The table lists 19 films that contain arsenic together with their minimum direct gap, electron affinity and mean nearest-neighbour distance. All values were calculated with PBEsol in the unnamed plane-wave code.

| crystal | crystal structure | film | minimum direct gap (eV) | electron affinity (eV) | mean nearest-neighbour distance (Å) |
|---|---|---|---|---|---|
| PaSbAs(100) | – | 9 Å, As at the surface | 0.236 | 4.182 | 2.874 |
| Ga3SbAsP(11-20) | P3m1 | 6.1 Å | 0.321 | 4.845 | 2.430 |
| AlGaAsP(010) | Cm | 5.9 Å | 0.362 | 5.082 | 2.366 |
| Zn2GeSnAs4(100) | I-4 | 8.6 Å | 0.423 | 4.674 | 2.448 |
| AlIn2Sb2As(11-20) | P3m1 | 6.6 Å | 0.431 | 4.621 | 2.651 |
| Ga4InAs5(11-20) | R3m | 6.1 Å | 0.544 | 4.782 | 2.461 |
| Ga2In3As5(100) | Imm2 | 6.3 Å | 0.570 | 4.622 | 2.519 |
| SrZnCdAs2(11-20) | P3m1 | 8.6 Å | 0.572 | 3.381 | 2.644 |
| In2AsP(11-20) | R3m | 6.3 Å | 0.811 | 4.611 | 2.567 |
| In3AsP2(100) | Imm2 | 8.4 Å | 1.127 | 4.001 | 2.540 |
| Ga2AsP(110) | I-42d | 17.7 Å | 1.146 | 4.230 | 2.370 |
| AlGa4As4P(010) | Cm | 7.9 Å | 1.201 | 4.150 | 2.396 |
| CuSiAsS(11-20) | R3m | 3.8 Å | 1.221 | 4.128 | 2.179 |
| AlInAs2(11-20) | R3m | 8.3 Å | 1.320 | 4.062 | 2.488 |
| Ga3As2P(11-20) | P3m1 | 7.9 Å | 1.443 | 4.112 | 2.383 |
| Zn6As3BrCl2(10-10) | P31m | 6.2 Å | 1.495 | 3.951 | 2.361 |
| Al2GaAsP2(010) | Imm2 | 7.8 Å | 1.575 | 4.368 | 2.355 |
| Al4Sb3As(11-20) | R3m | 4.3 Å | 1.625 | 3.798 | 2.538 |
| Ga5AsP4(11-20) | R3m | 3.9 Å | 1.933 | 3.796 | 2.299 |

On the whole, a larger electron affinity goes with a smaller minimum direct gap in this table. A few crystals may not follow this. Al2GaAsP2(010) and SrZnCdAs2(11-20) go against this tendency. Al2GaAsP2(010) has the larger electron affinity of the two (4.368 eV and 3.381 eV), but its minimum direct gap of 1.575 eV is larger than that of SrZnCdAs2(11-20), which is 0.572 eV. Although PaSbAs(100) and AlGa4As4P(010) agree closely in electron affinity (4.182 eV against 4.150 eV), they differ clearly in minimum direct gap. The values are 0.236 eV and 1.201 eV.